Crystals of three elements: shear modulus and bulk modulus

The shear modulus and bulk modulus given here for 14 crystals of three elements are calculated values, obtained with PET-MAD-S 1.6 in UPET 0.3.1.

| crystal | shear modulus (GPa) | bulk modulus (GPa) |
|---|---|---|
| Zn3CdSe4 (P3m1) | 24.29 | 56 |
| Al2SeS (Pmn2_1) | 18.61 | 38 |
| NaIn5S8 (F-43m) | 15.69 | 62 |
| Cu5AgSn2 (Pm) | 34.02 | 107 |
| GaIn2As3 (P3m1) | 28.85 | 57 |
| InPbI3 (Cmcm) | 5.14 | 18 |
| Li4InGe (P-6m2) | 14.01 | 32 |
| In4SbP3 (P-43m) | 26.60 | 59 |
| AlCuAu2 (I-4m2) | 22.50 | 138 |
| Cd2P2O7 (C2/m) | 44.13 | 118 |
| Sn3PbSe4 (Pm-3m) | 24.58 | 49 |
| CaLiIn2 (F-43m) | 4.66 | 37 |
| HfTaMo4 (Cmmm) | 95.35 | 176 |
| Sc4AsN3 (Cm) | 25.62 | 81 |

Crystals with a higher bulk modulus tend to have a higher shear modulus as well. The tendency is not followed by AlCuAu2 and GaIn2As3. Although the bulk modulus of AlCuAu2 is higher (138 GPa against 57 GPa), its shear modulus is lower than that of GaIn2As3 (22.50 GPa against 28.85 GPa). A further exception is formed by NaIn5S8 and Sn3PbSe4: NaIn5S8 has the higher bulk modulus of the two (62 GPa against 49 GPa), yet its shear modulus is lower than that of Sn3PbSe4 (15.69 GPa against 24.58 GPa). With 95.35 GPa, the shear modulus of HfTaMo4 is the highest in the table. That of CaLiIn2, 4.66 GPa, is the lowest. Crystals that contain indium, 6 in number, average 15.83 GPa in shear modulus, while the remaining crystals average 36.14 GPa.